### Calculated formation energy and volume per atom of crystals that contain oxygen

For 18 crystals that contain oxygen, the formation energy and volume per atom were calculated with SevenNet-l3i5 in SevenNet, and the results are collected in the table.

| crystal | formation energy (eV/atom) | volume per atom (Å³) |
|---|---|---|
| Si2GeSnO8 (Imm2) | -2.01 | 9.5 |
| Mg3CdO4 (Pm-3m) | -2.15 | 11.0 |
| YTi3O6 (R3) | -3.00 | 11.6 |
| Sc2AlBiO6 (R3) | -2.76 | 11.9 |
| AlIn3O6 (R32) | -1.88 | 12.0 |
| Mg3ZnO4 (Cm) | -2.33 | 12.3 |
| SrRu2PbO6 (Pmn2_1) | -1.35 | 12.7 |
| AlInCdO4 (R3m) | -1.88 | 12.7 |
| Mg2ScTaO6 (P4/mmm) | -2.50 | 12.8 |
| GaBiTeO6 (P312) | -1.36 | 13.3 |
| CaNb2PbO6 (P4/mmm) | -2.29 | 13.6 |
| TiCO4 (Pmn2_1) | -1.51 | 13.6 |
| Ca2AgO3 (C2/m) | -1.98 | 14.0 |
| SiCO4 (P-3m1) | -1.35 | 14.1 |
| La2TaNbO8 (C2) | -3.18 | 14.2 |
| Ba2ZrTiO6 (P4/mmm) | -3.15 | 14.3 |
| KAlSiO4 (P6_3) | -2.80 | 15.0 |
| Ba8S7O (P-3m1) | -2.05 | 31.8 |

There is no obvious connection here between the formation energy and the volume per atom.